**Crystals of space group P3m1 that contain sulfur, computed density and volume per atom**

The table lists density and volume per atom for 14 crystals of space group P3m1 that contain sulfur, calculated with PBE in VASP. Mean atomic mass is not a calculated result. It follows from the formula.

| crystal | mean atomic mass (u) | density (g/cm³) | volume per atom (Å³) |
|---|---|---|---|
| ZnCd3S4 | 66.4 | 4.5 | 24.603 |
| MgHg3S4 | 94.3 | 6.0 | 25.999 |
| Cd4Te2SeS | 102.0 | 5.3 | 32.041 |
| Cd6Te2SeS3 | 92.1 | 5.1 | 29.974 |
| AuSn2SbS5 | 79.6 | 5.4 | 24.630 |
| CaTiSO2 | 30.4 | 3.5 | 14.273 |
| Cd2HgSe2S | 102.6 | 5.9 | 28.871 |
| NaCu4SO3 | 39.7 | 5.1 | 12.902 |
| GaCuSeS | 61.1 | 4.7 | 21.379 |
| RbLiS2 | 39.1 | 2.4 | 27.564 |
| Mg2PbSeS2 | 66.5 | 3.9 | 28.254 |
| Ge2SnTe2S | 91.9 | 5.5 | 27.520 |
| Mg2Pb4SeS5 | 93.1 | 4.9 | 31.760 |
| Cd4Hg2Te5S | 126.7 | 6.1 | 34.751 |

Of all entries, Cd4Hg2Te5S shows the largest volume per atom (34.751 Å³) and NaCu4SO3 the smallest (12.902 Å³). The table shows a tendency for volume per atom to follow mean atomic mass. Crystals with a higher mean atomic mass mostly have a larger volume per atom. An exception: ZnCd3S4 has a higher mean atomic mass than RbLiS2 (66.4 u, 39.1 u), while its volume per atom of 24.603 Å³ is smaller than the 27.564 Å³ of RbLiS2. MgHg3S4 is also an exception: it has the higher mean atomic mass (94.3 u against 66.5 u for Mg2PbSeS2), yet its volume per atom is smaller, at 25.999 Å³ against 28.254 Å³. For the 4 crystals that contain tellurium, the mean volume per atom comes to 31.072 Å³. The other crystals give 24.023 Å³. Expect slightly large volumes from PBE, and so slightly low densities.